Using VASP with r2SCAN, the band gap and volume per atom were calculated for 10 crystals that contain tellurium. The table shows the results. Unlike the other columns, the mean atomic mass is not calculated but taken from the formula.

| crystal | structure | mean atomic mass (u) | band gap (eV) | volume per atom (Å³) |
|---|---|---|---|---|
| Zn5TeSe2S2 | I-4m2 | 67.66 | 1.671 | 22.5 |
| Ge3SnTe2Se2 | Pmmm | 93.72 | 0.000 | 25.8 |
| Cr2FeTe4 | spinel | 95.75 | 0.000 | 26.1 |
| ZnCu2GeTe4 | Aem2 | 96.94 | 0.000 | 27.2 |
| MgHgTe2 | Fd-3m | 120.02 | 0.000 | 27.7 |
| SrAg2Te2 | P-3m1 | 111.71 | 1.365 | 29.5 |
| Zn4PbTe4Se | R3m | 105.81 | 0.597 | 30.2 |
| CdAu2GeTe4 | Pmm2 | 136.17 | 0.000 | 31.7 |
| SnPb2Te2S | Cm | 136.73 | 0.615 | 32.0 |
| Al2CdTe4 | I-4 | 96.68 | 2.183 | 33.0 |

Al2CdTe4 has the largest volume per atom in the table, 33.0 Å³, and Zn5TeSe2S2 the smallest, 22.5 Å³. In most cases, a crystal with a higher mean atomic mass also has a larger volume per atom. Compare MgHgTe2 with Al2CdTe4. The mean atomic mass of MgHgTe2 is higher (120.02 u against 96.68 u), while its volume per atom is smaller (27.7 Å³ against 33.0 Å³). Take Cr2FeTe4 (mean atomic mass 95.75 u, volume per atom 26.1 Å³) and Al2CdTe4 (mean atomic mass 96.68 u, volume per atom 33.0 Å³): nearly the same mean atomic mass, but clearly different volume per atom. Averaged over the 3 crystals that contain selenium, the volume per atom is 26.2 Å³, compared with 29.6 Å³ for the rest.